## Effective hole mass, band gap and mean nearest-neighbour distance: values for crystals of three elements

This table collects calculated effective hole mass, band gap and mean nearest-neighbour distance for 12 crystals of three elements. All values come from r2SCAN calculations carried out in VASP.

| crystal | structure | hole mass (mₑ) | band gap (eV) | mean nearest-neighbour distance (Å) |
|---|---|---|---|---|
| CsMgBr3 | R-3m | 1.3 | 4.497 | 2.90 |
| MgZn4O5 | P6_3mc | 1.0 | 1.551 | 1.97 |
| Na3BSe3 | C2/c | 1.5 | 2.452 | 2.38 |
| RbBiF4 | R-3m | 2.8 | 5.220 | 2.40 |
| Hf2N2O | C2/m | 0.9 | 2.417 | 2.11 |
| Al7As6P | R3m | 0.3 | 1.749 | 2.44 |
| Li4SeS3 | P3m1 | 1.0 | 1.069 | 2.41 |
| YAlO3 | P6_3/mmc | 1.2 | 4.367 | 1.93 |
| Al3Sb2As | Cm | 0.2 | 1.202 | 2.55 |
| ZnSn2O3 | C2/m | 0.8 | 1.611 | 2.11 |
| K3SbCl6 | Fm-3m | 1.5 | 3.683 | 2.92 |
| AlGa4As5 | Imm2 | 0.1 | 1.232 | 2.45 |

- Of the crystals listed, RbBiF4 has the largest effective hole mass, at 2.8 mₑ, and AlGa4As5 the smallest, at 0.1 mₑ.
- There is a general tendency for the effective hole mass to be larger in crystals with a larger band gap.
- Compared with Li4SeS3, Al7As6P has the larger band gap (1.749 eV against 1.069 eV) and yet the smaller effective hole mass (0.3 mₑ against 1.0 mₑ).
- Crystals that contain arsenic, 3 in number, show a mean effective hole mass of 0.2 mₑ, compared with 1.3 mₑ for the rest.